### Crystals of three elements and their computed formation energy, elastic constant C11 and shear modulus

Below are formation energy, elastic constant C11 and shear modulus of 7 crystals of three elements. They come from PBEsol calculations run in GPAW.

| crystal | structure | formation energy (eV/atom) | C11 (GPa) | shear modulus (GPa) |
|---|---|---|---|---|
| VAlFe2 | Heusler | −0.46 | 437 | 146.72 |
| Ba3GeS4 | Pm-3m | −1.52 | 114 | 25.76 |
| NaSbO3 | P4/mbm | −1.60 | 239 | 103.73 |
| AlCuTe2 | R-3m | −0.16 | 65 | 10.81 |
| Li2MgPb | P6_3/mmc | −0.26 | 79 | 21.35 |
| Ba3PbS4 | Pm-3m | −1.72 | 112 | 25.92 |
| Li2AlAg | Heusler | −0.14 | 53 | 20.63 |

The highest formation energy belongs to Li2AlAg. The lowest belongs to Ba3PbS4. Where the shear modulus is higher, the formation energy is usually lower. One exception involves VAlFe2 and Ba3PbS4. Of the two, VAlFe2 has the higher shear modulus, 146.72 GPa to 25.92 GPa. Its formation energy, at −0.46 eV/atom, is higher than the −1.72 eV/atom of Ba3PbS4. Averaged over the 3 crystals that contain aluminium, the formation energy is −0.25 eV/atom. The remaining crystals give −1.27 eV/atom.